**Crystals that contain calcium: band gap and mean nearest-neighbour distance**

Calculated band gap and mean nearest-neighbour distance are given for 6 crystals that contain calcium. The calculations used AM05 and were run in VASP.

```
crystal             band gap (eV)  mean nearest-neighbour distance (Å)
CaSn3 (Cu3Au type)          0.000                               3.3178
CaLiSn (P-6m2)              0.000                               2.9671
CaZnPI (R3m)                1.455                               2.6946
Ca6PbBiN2 (Fm-3m)           0.000                               2.6359
CaSiAs2 (I-42d)             0.724                               2.4919
CaMgF4 (P4/mmm)             6.367                               2.2226
```

At the upper end of the mean nearest-neighbour distance range is CaSn3 with 3.3178 Å. At the lower end is CaMgF4 with 2.2226 Å. Crystals with a larger band gap tend to have a smaller mean nearest-neighbour distance, though not in every case. The tendency does not hold for CaZnPI compared with Ca6PbBiN2. With a larger band gap (1.455 eV, against 0.000 eV for Ca6PbBiN2), CaZnPI has a larger mean nearest-neighbour distance, 2.6946 Å against 2.6359 Å.